**Table of longitudinal speed of sound and density for crystals of space group R3 that contain tin**

The following table covers 10 crystals of space group R3 that contain tin and gives their longitudinal speed of sound and density as calculated with SevenNet-l3i5 in SevenNet.

```
crystal     longitudinal speed of sound (km/s)  density (g/cm³)
Ta3Nb3HgSn                                4.26            12.53
HfZn2SnO6                                 5.90             7.36
ZnCdSn2O6                                 5.18             6.67
Zn2GeSnO6                                 6.67             6.40
MgZnGeSnO6                                6.11             5.65
CaZnSn2O6                                 5.45             5.64
LiAlSn2O6                                 6.63             5.58
Li2SnTeO6                                 6.43             5.49
TiMn2SnO6                                 6.49             5.20
Mg2GeSnO6                                 7.48             5.20
```

Crystals with a higher longitudinal speed of sound mostly have a lower density. Compare Zn2GeSnO6 and Li2SnTeO6. The longitudinal speed of sound of Zn2GeSnO6 is higher, 6.67 km/s against 6.43 km/s, yet its density of 6.40 g/cm³ is higher than the 5.49 g/cm³ of Li2SnTeO6. Whether all of these crystals can be made lies outside what these calculations show, and some of them exist only on paper.